Calculated density of states near the Fermi level, surface energy, mean nearest-neighbour distance and work function for films with (010) faces

This table gives calculated density of states near the Fermi level, surface energy, mean nearest-neighbour distance and work function of 11 films with (010) faces. The calculations were done with PBEsol in Quantum ESPRESSO.

```
crystal       crystal structure    film  DOS within 0.2 eV of the Fermi level (states/eV per atom)  surface energy (J/m²)  mean nearest-neighbour distance (Å)  work function (eV)
Ag3O4(010)               P2_1/c  13.8 Å                                                        0.6                    1.0                               2.0183                6.14
CrPbO4(010)                Cmmm   6.7 Å                                                        0.4                    0.5                               1.9468                5.94
NiCuRu(010)                Imm2   5.4 Å                                                        1.3                    2.5                               2.4937                5.08
PtSi(010)                  Pnma   3.6 Å                                                        0.6                    1.4                               2.4180                5.06
TiPdSi2(010)             Pmc2_1  14.3 Å                                                        0.6                    1.6                               2.4259                4.72
TiCoSi4(010)               Amm2   6.9 Å                                                        0.4                    1.5                               2.3498                4.59
TaNb2N3(010)                 Cm   5.9 Å                                                        0.6                    3.2                               2.0972                4.18
HfMoSi(010)                Pnma   5.2 Å                                                        0.9                    2.9                               2.5652                4.09
TiSi(010)                  Cmmm   6.2 Å                                                        0.8                    1.4                               2.6216                3.64
YMgRu(010)                 Cmcm   9.1 Å                                                        1.1                    1.5                               2.7490                3.40
Zr6CN5(010)                Cmmm   6.9 Å                                                        0.3                    1.5                               2.2250                2.47
```

For most crystals, the higher the density of states near the Fermi level, the larger the mean nearest-neighbour distance. Compare Ag3O4(010) and TiCoSi4(010). With 0.6 states/eV per atom, the density of states near the Fermi level of Ag3O4(010) is higher than the 0.4 states/eV per atom of TiCoSi4(010), yet its mean nearest-neighbour distance, 2.0183 Å, is smaller than 2.3498 Å. No crystal in the table exceeds the mean nearest-neighbour distance of YMgRu(010), 2.7490 Å, and none falls below that of CrPbO4(010), 1.9468 Å.